Calculated maximum shift of a host atom, defect formation energy and outward shift of the neighbours of point defects in crystals that contain niobium

Calculations with r2SCAN in the unnamed code supply the maximum shift of a host atom, defect formation energy and outward shift of the neighbours of 13 point defects in crystals that contain niobium, and these values make up the table below.

```
crystal      crystal structure                                              defect  max. shift of a host atom (Å)  defect formation energy (eV)  mean outward shift of neighbours (Å)
TaNbP2                    Imm2                 Nb-on-Ta antisite, cell of 32 atoms                          0.004                         −0.16                                   0.0
Ti5Nb                   P6/mmm  Nb-on-Ti antisite (14-fold site), cell of 36 atoms                          0.006                          0.16                                   0.0
NbCrW2P2                  P4mm                  W-on-Nb antisite, cell of 24 atoms                          0.028                          0.84                                   0.0
Nb2CN                     Pmm2                         N vacancy, cell of 31 atoms                          0.041                          3.54                                   0.0
ZrNb3C4                   R-3m          Nb vacancy (site 2 of 2), cell of 31 atoms                          0.073                          5.02                                   0.0
Nb5W2                   I4/mmm          Nb vacancy (site 1 of 3), cell of 34 atoms                          0.088                          2.98                                  −0.1
Nb3WSi8                   Immm          Nb vacancy (site 1 of 2), cell of 35 atoms                          0.123                          4.70                                  −0.1
Nb2CO                     Imm2  Nb vacancy (next to 4 C and 2 O), cell of 35 atoms                          0.131                          4.04                                   0.1
HfTa2Nb2C5                  Cm           C vacancy (site 5 of 5), cell of 29 atoms                          0.131                          0.93                                   0.1
NbAl6W                  P4/mmm                        Nb vacancy, cell of 31 atoms                          0.135                          2.48                                   0.0
K2NbSbO6                  Pmm2                        Sb vacancy, cell of 39 atoms                          0.173                         12.52                                   0.1
Ba3MgTaNbO9               P3m1          Ba vacancy (site 1 of 3), cell of 29 atoms                          0.173                         10.01                                   0.0
Ta5NbN6                     Cm          Ta vacancy (site 3 of 4), cell of 23 atoms                          0.179                          4.45                                   0.1
```

A general tendency may be observed here: the larger the maximum shift of a host atom, the higher, as a rule, the defect formation energy. The tendency does not hold in every case. Compare the Nb vacancy in NbAl6W and the Nb vacancy in ZrNb3C4: the former has the larger maximum shift of a host atom (0.135 Å against 0.073 Å), but its defect formation energy is lower (2.48 eV against 5.02 eV). Consider, too, the C vacancy in HfTa2Nb2C5 and the N vacancy in Nb2CN. Here the C vacancy in HfTa2Nb2C5 has the larger maximum shift of a host atom, 0.131 Å against 0.041 Å, while its defect formation energy of 0.93 eV is lower than that of the N vacancy in Nb2CN (3.54 eV).

Here the defects are neutral, and the atoms added or removed are exchanged with the pure elements.